## A survey of point defects in crystals that contain antimony by calculated maximum gap near the Fermi level and distance to the site's neighbours

Calculations with r2SCAN in GPAW supply the maximum gap near the Fermi level and distance to the site's neighbours of the 10 point defects in crystals that contain antimony gathered in the following table.

| crystal | crystal structure | defect | max. gap near the Fermi level (eV) | mean distance to neighbours (Å) |
|---|---|---|---|---|
| GaAlSb2 | Cm | 12.5% Si | 0.9 | 2.46 |
| Sb2Te3 | – | 16.7% P, sheet | 0.8 | 2.65 |
| Li3Sb | P6_3/mmc | 16.7% Hg | 0.7 | 2.95 |
| GeSb2Te4 | – | 12.5% Pb, sheet | 0.7 | 3.18 |
| GaSb3Te2Se4 | – | Br-doped, sheet, cell of 20 atoms | 0.7 | 3.11 |
| AlGa2Sb2As | Imm2 | Te-doped, cell of 30 atoms | 0.6 | 2.73 |
| YPtSb | half-Heusler | 12.5% Ge | 0.5 | 2.80 |
| In4SbP3 | P-43m | Ge-doped, cell of 32 atoms | 0.4 | 2.57 |
| CdSb | Pbca | 12.5% Al | 0.3 | 2.86 |
| Ga3In2Sb5 | Imm2 | 20% Ge | 0.3 | 2.50 |

Between GaAlSb2 with 12.5% Si and GeSb2Te4 with 12.5% Pb lies the full spread in distance to the site's neighbours, from 2.46 Å to 3.18 Å. Here the maximum gap near the Fermi level and the distance to the site's neighbours appear to vary independently of each other. For the 3 crystals that contain tellurium, the distance to the site's neighbours averages 2.98 Å, whereas the other crystals average 2.70 Å.